This table holds calculated values of formation energy and volume per atom for 9 crystals of space group Pm. The calculations used PET-OMat-S and were run in UPET 0.3.1.

```
crystal     formation energy (eV/atom)  volume per atom (Å³)
GeSn2Pb                         0.1421                34.953
GaInSbP                        -0.1579                28.107
Al2Ga2As3P                     -0.4263                22.916
Sc3B5As8                       -0.1728                17.319
FeCoSb2PS                      -0.2623                16.977
HfNb3Si4                       -0.6395                15.929
Pt4Si3Ge                       -0.6105                15.697
NbWCN                          -0.3334                11.747
Al4B4P3N5                      -0.5115                10.077
```

Crystals with a larger volume per atom mostly have a higher formation energy as well. An exception appears between Al2Ga2As3P (volume per atom 22.916 Å³, formation energy -0.4263 eV/atom) and FeCoSb2PS (volume per atom 16.977 Å³, formation energy -0.2623 eV/atom). The volume per atom is larger for Al2Ga2As3P, but its formation energy is lower. The volume per atom spans from 10.077 Å³ for Al4B4P3N5 to 34.953 Å³ for GeSn2Pb. These results say nothing about whether every crystal here can be made. Some of them exist only on paper.